**Calculated surface energy and mean nearest-neighbour distance of films that contain aluminium**

The following surface energy and mean nearest-neighbour distance of 10 films that contain aluminium come from calculations I ran in SevenNet with SevenNet-l3i5.

```
crystal           crystal structure    film  surface energy (J/m²)  mean nearest-neighbour distance (Å)
Al4CuRu(11-20)                 R-3m   6.1 Å                   1.27                               2.4733
Al2CoNi(110)                 P4/mmm   4.0 Å                   1.62                               2.4157
Cr2Al(110)                   I4/mmm  10.3 Å                   2.83                               2.4230
Zr2HfAl3Ni3(010)               Amm2   5.9 Å                   1.74                               2.5261
TiAl4W(010)                    Amm2   3.8 Å                   1.81                               2.6459
AlGaIn2P4(010)                   Cm   4.0 Å                   0.56                               2.3782
AlGaIn2As4(010)                  Cm  10.4 Å                   0.50                               2.5217
Al3NiCu(11-20)                P-3m1   8.1 Å                   1.30                               2.4240
Al6Ni5Cu(010)                  Cmmm  18.3 Å                   1.53                               2.4801
TiAlNiRu(110)                  P4mm   4.3 Å                   1.58                               2.4187
```

Sorting by surface energy does not bring the mean nearest-neighbour distance into any clear order. At the top end of surface energy is Cr2Al(110) with 2.83 J/m². At the bottom end is AlGaIn2As4(010) with 0.50 J/m².